For 14 boron-doped crystals, the maximum gap near the Fermi level and substitution energy were calculated with PBEsol using Quantum ESPRESSO, and the results are collected in the table below.

| crystal | crystal structure | defect | max. gap near the Fermi level (eV) | substitution energy (eV) |
|---|---|---|---|---|
| TiSiC2 | P3m1 | B-doped, cell of 36 atoms | 0.4 | 2.88 |
| MgZnO2 | Amm2 | B-doped, cell of 24 atoms | 1.1 | 1.46 |
| SiC | Cmc2_1 | B-doped, +2% biaxial strain in the (11-20) plane, cell of 32 atoms | 1.2 | 1.86 |
| C | Ia-3 | B-doped, cell of 32 atoms | 1.9 | 1.38 |
| AgCSN | C2/c | B-doped, cell of 32 atoms | 2.2 | 0.41 |
| HfGeO4 | Cmmm | B-doped, −0.8% biaxial strain in the (010) plane, cell of 24 atoms | 2.5 | 1.83 |
| BeTeO4 | I-4 | B-doped, cell of 30 atoms | 2.5 | 0.90 |
| AlN | rock salt | B-doped, cell of 32 atoms | 3.0 | 3.25 |
| TiSiO4 | P321 | B-doped, cell of 36 atoms | 3.3 | 4.24 |
| Mg2TiSiO6 | R3 | B-doped, cell of 40 atoms | 3.4 | 3.81 |
| Si3Ge3N8 | Cc | B-doped, cell of 28 atoms | 3.6 | 0.35 |
| Hf2GeO6 | C222 | B-doped, cell of 36 atoms | 3.8 | 0.52 |
| SiO2 | P3_221 | B-doped, cell of 27 atoms | 5.5 | 4.19 |
| SiCO4 | P2_1 | B-doped, cell of 24 atoms | 6.1 | -2.35 |

At 4.24 eV, the substitution energy of B-doped TiSiO4 is the highest in the set. At the other end, B-doped SiCO4 has a substitution energy of -2.35 eV. There is no obvious connection between the maximum gap near the Fermi level and the substitution energy of these crystals. Only neutral defects are considered, and atoms added or removed are exchanged with the pure elements.